**Log entry: formation energy, mean nearest-neighbour distance and band gap of crystals that contain lead**

Here are formation energy, mean nearest-neighbour distance and band gap for 10 crystals that contain lead. All values come from rev-vdW-DF2 calculations run in VASP.

\begin{tabular}{lrrr}
\hline
crystal & formation energy (eV/atom) & mean nearest-neighbour distance (Å) & band gap (eV) \\
\hline
SiPbAsP (R3m) & 0.051 & 2.4446 & 0.0 \\
Ge3PbTe4 (Pm) & -0.143 & 2.8422 & 0.2 \\
Pb3As4P2Cl4 (P3m1) & -0.162 & 2.4088 & 0.0 \\
Ge2Pb2Se7S (Cm) & -0.190 & 2.6166 & 0.0 \\
CdPbSe2 (P-6m2) & -0.290 & 2.7260 & 0.0 \\
ZnPbS2 (Cm) & -0.571 & 2.4315 & 1.1 \\
NiPbI4 (C2/m) & -0.606 & 2.8617 & 0.4 \\
SnPbCl4 (P2/m) & -1.192 & 2.8857 & 2.2 \\
PbO (Pmn2\_1) & -1.221 & 2.2499 & 1.7 \\
Pb3AsPO8 (R3m) & -1.723 & 1.8215 & 3.1 \\
\hline
\end{tabular}

Roughly speaking, band gap runs against formation energy: a higher formation energy mostly goes with a smaller band gap. Not every pair follows it. For Ge3PbTe4 the formation energy is -0.143 eV/atom and for CdPbSe2 it is -0.290 eV/atom, but the band gap of Ge3PbTe4 (0.2 eV) is larger than that of CdPbSe2 (0.0 eV).